The minimum optical phonon frequency and formation energy of 9 crystals of space group Pmm2 were calculated with PBEsol in the unnamed plane-wave code, and the results are collected in the following table.

| crystal | min. optical phonon at Γ (cm⁻¹) | formation energy (eV/atom) |
|---|---|---|
| SrCaAsI | 29.09 | −1.157 |
| Ti2VMoSi4 | 120.09 | −0.465 |
| Ti2TaMoSi4 | 82.29 | −0.465 |
| AlCuRu2 | 98.38 | −0.052 |
| Zn3CdS4 | 56.88 | −0.773 |
| TiTaCN | 133.59 | −0.791 |
| In3Au | 10.66 | −0.020 |
| Ti2NbMoSi4 | 77.37 | −0.454 |
| La2Al3In | 72.75 | −0.474 |

The minimum optical phonon frequency does not follow the formation energy in any obvious way here. The formation energy is highest for In3Au, at −0.020 eV/atom, and lowest for SrCaAsI, at −1.157 eV/atom.